The table below gives the surface energy, band gap and electron affinity of 17 films that contain oxygen, which I calculated with r2SCAN in GPAW.

```
crystal          crystal structure    film  surface energy (J/m²)  band gap (eV)  electron affinity (eV)
LuPO4(110)                I4_1/amd   9.6 Å                  1.116          5.333                     2.5
BaWO4(001)                  I4_1/a   9.4 Å                  0.451          4.983                     2.3
Mg2Ge3O8(100)                 C2/m   9.7 Å                  0.935          3.960                     1.7
NaReO4(001)                 I4_1/a   8.7 Å                  0.249          3.879                     4.5
TiO2(001)                   P2_1/c  10.0 Å                  0.926          3.191                     4.8
NaNO2(010)                    Imm2   5.4 Å                  0.416          2.938                     3.7
MgGeO3(001)                   Pnma   5.0 Å                  1.423          2.856                     3.6
SiO2(001)                     C2/c  10.3 Å                  2.316          2.702                     4.3
AgReO4(001)                 I4_1/a   5.7 Å                  0.269          2.252                     5.1
NaSbO3(100)                   Pnma   5.5 Å                  1.213          1.899                     4.5
TiGeO4(010)                   Cmmm  13.0 Å                  1.054          1.744                     6.4
RbO(100)                      Immm   6.2 Å                  0.480          1.274                     0.9
Zn2CdO3(100)                Cmc2_1  10.1 Å                  1.113          1.240                     5.3
In2O3(100)                    C2/m  11.6 Å                  0.977          1.239                     5.3
Ag2CO3(001)                 P2_1/m  14.8 Å                  0.527          1.104                     5.4
Cs2O(11-20)                   R-3m   4.1 Å                  0.167          1.055                     0.9
Na3In2CoO6(010)               C2/m   4.7 Å                  1.521          0.800                     3.0
```

Sorting by electron affinity does not bring the band gap into any clear order.